### Calculated substitution energy and distance to the site's neighbours of point defects in crystals that contain lead

To get a feel for how such data can be read, we start from a table of 10 point defects in crystals that contain lead. Their substitution energy and distance to the site's neighbours were calculated with PBEsol in the unnamed plane-wave code.

<table>
<tr><th>crystal</th><th>crystal structure</th><th>defect</th><th>substitution energy (eV)</th><th>mean distance to neighbours (Å)</th></tr>
<tr><td>Pb5TeSeS3</td><td>R3m</td><td>Al-doped, cell of 40 atoms</td><td>0.0</td><td>2.5031</td></tr>
<tr><td>Pb6Te2Se3S</td><td>P3m1</td><td>In-doped, cell of 36 atoms</td><td>0.5</td><td>2.9723</td></tr>
<tr><td>Sn4Pb2Se3S3</td><td>Pm</td><td>Bi-doped, cell of 24 atoms</td><td>1.8</td><td>3.0585</td></tr>
<tr><td>ZrTiPb2O6</td><td>Pmm2</td><td>Sb-doped, cell of 40 atoms</td><td>1.5</td><td>2.5819</td></tr>
<tr><td>Sn3PbTe4</td><td>Cmmm</td><td>Cu-doped, cell of 32 atoms</td><td>1.1</td><td>2.9595</td></tr>
<tr><td>SnPb5Te4S2</td><td>Pm</td><td>Bi-doped, cell of 24 atoms</td><td>0.8</td><td>3.0556</td></tr>
<tr><td>SnPbTe2</td><td>R-3m</td><td>Bi-doped, cell of 28 atoms</td><td>1.2</td><td>3.1485</td></tr>
<tr><td>ScTaPb2O6</td><td>Amm2</td><td>Bi-doped, cell of 30 atoms</td><td>1.5</td><td>2.2818</td></tr>
<tr><td>Mg2Pb4Se3S3</td><td>Cm</td><td>Cl-doped, cell of 24 atoms</td><td>-0.1</td><td>3.0666</td></tr>
<tr><td>HfPbO3</td><td>R3c</td><td>Al-doped, cell of 30 atoms</td><td>-0.5</td><td>2.0089</td></tr>
</table>

If we sort the table by substitution energy, Bi-doped Sn4Pb2Se3S3 comes out on top with 1.8 eV, and Al-doped HfPbO3 sits at the bottom with -0.5 eV. Sorting the table by substitution energy leaves the values of distance to the site's neighbours in no recognisable order, so the two appear unrelated in this set. The mean substitution energy is 1.2 eV for the 4 crystals that contain tin and 0.5 eV for the crystals that remain. The defects considered are neutral, and each energy is given for atoms that are exchanged with the pure elements.